Crystals that contain manganese: formation energy, net spin moment per atom and volume per atom

For 13 crystals that contain manganese, formation energy, net spin moment per atom and volume per atom were computed with PBE+U, using VASP, and are collected below. The column for mean atomic mass is fixed by each formula and was not calculated.

```
crystal,structure,formation energy (eV/atom),net moment per atom (μB),mean atomic mass (u),volume per atom (Å³)
CsRbMn2O3,Pnma,-1.63,0.000,53.75,24.44
Rb2MnInF6,P-3m1,-2.72,0.000,45.47,20.78
Rb3VMn2O8,P-3m1,-1.83,0.429,38.94,16.20
Rb2MnNiF8,P2_1/c,-2.70,0.417,36.38,15.90
Mn2CrAs2O9,Iba2,-1.83,0.000,32.55,15.69
K2MnNiF6,R3m,-2.83,0.200,30.58,15.41
GdMn4Al8,I4/mmm,-0.34,0.000,45.60,15.24
MnCrAg2F7,Imma,-2.38,0.727,41.42,14.60
RbV2MnO7,P2/c,-2.28,0.364,32.21,13.49
ScMn2O5,Cmcm,-2.52,0.875,29.35,12.03
Mn2Ru2O7,Fd-3m,-1.65,0.673,38.55,11.33
Mn7SbO12,Cm,-1.92,1.400,34.92,10.98
LiMn2Cr3O8,R-3m,-2.18,1.214,28.63,10.90
```

Sorting by volume per atom roughly reverses the order by net spin moment per atom, with a larger volume per atom usually meaning a smaller net spin moment per atom. Not every pair follows the tendency. The volume per atom of Rb3VMn2O8 is larger than that of GdMn4Al8 (16.20 Å³ versus 15.24 Å³), while its net spin moment per atom of 0.429 μB is larger than the 0.000 μB of GdMn4Al8.